# Calculated Fermi velocity and density of states near the Fermi level for crystals that contain germanium

Here are Fermi velocity and density of states near the Fermi level for 11 crystals that contain germanium. None of these are measured. They were calculated with LDA in Quantum ESPRESSO 7.5.

| crystal | mean Fermi velocity (×10⁵ m/s) | DOS within 0.2 eV of the Fermi level (states/eV per atom) |
|---|---|---|
| ZrHfSiGe (P4/mmm) | 4.1 | 0.24 |
| GePbC2 (P3m1) | 5.3 | 0.24 |
| NiGe2 (fluorite) | 8.1 | 0.36 |
| GeSn (I-4m2) | 12.8 | 0.42 |
| Si2GeC (P-4m2) | 5.0 | 0.20 |
| NbCrGe (P3m1) | 3.4 | 0.72 |
| Mo2SiGe (Heusler) | 4.5 | 1.11 |
| LiPd2Ge (Heusler) | 7.3 | 0.44 |
| GeC (rock salt) | 6.9 | 0.41 |
| Ge3C (R3m) | 4.4 | 0.15 |
| CoSiGe (half-Heusler) | 6.8 | 0.41 |

Sorting by Fermi velocity gives no clear order in density of states near the Fermi level. The two look unrelated in this set.